## Summary of density, band gap and volume per atom for crystals of space group P-43m

For 14 crystals of space group P-43m, the density, band gap and volume per atom were calculated in GPAW with r2SCAN, and the table collects the results. The mean atomic mass was derived from the formula rather than computed.

\begin{tabular}{lrrrr}
\hline
crystal & density (g/cm³) & band gap (eV) & mean atomic mass (u) & volume per atom (Å³) \\
\hline
BaNa3LuSe4 & 3.87 & 2.863 & 77.46 & 33.3 \\
Sn7C & 5.92 & 0.000 & 105.37 & 29.6 \\
ZnCd3Se4 & 5.50 & 1.171 & 89.81 & 27.1 \\
GaIn3As4 & 5.50 & 0.217 & 89.23 & 26.9 \\
TaCu3Te4 & 6.91 & 1.321 & 110.25 & 26.5 \\
NaLi3TiSe4 & 2.88 & 2.481 & 45.28 & 26.1 \\
Zn4Se3S & 5.06 & 2.047 & 66.31 & 21.8 \\
TaCu3S4 & 4.96 & 2.088 & 62.48 & 20.9 \\
Ge7C & 5.45 & 0.000 & 65.05 & 19.8 \\
ZnCu3S4 & 4.46 & 0.000 & 48.03 & 17.9 \\
Si7C & 2.49 & 0.000 & 26.08 & 17.4 \\
Ga4C & 6.04 & 0.000 & 58.18 & 16.0 \\
Si3SnC4 & 4.48 & 2.053 & 31.38 & 11.6 \\
Si3C5 & 3.26 & 1.708 & 18.04 & 9.2 \\
\hline
\end{tabular}

A larger volume per atom tended to go with a higher mean atomic mass. One exception was BaNa3LuSe4: its volume per atom was larger than that of TaCu3Te4 (33.3 Å³ against 26.5 Å³), yet its mean atomic mass was lower (77.46 u against 110.25 u). NaLi3TiSe4 and Ge7C likewise departed from the tendency. With 26.1 Å³, NaLi3TiSe4 had a larger volume per atom than Ge7C, which had 19.8 Å³, but the mean atomic mass of NaLi3TiSe4 (45.28 u) was lower than that of Ge7C (65.05 u). Taken as a group, the 3 crystals that contain silicon averaged 12.7 Å³ in volume per atom, the remaining ones 24.2 Å³. BaNa3LuSe4 had the largest volume per atom, 33.3 Å³, and Si3C5 the smallest, 9.2 Å³. For Si7C 17.4 Å³, Ge7C 19.8 Å³, Sn7C 29.6 Å³, the volume per atom went up with each step down the group.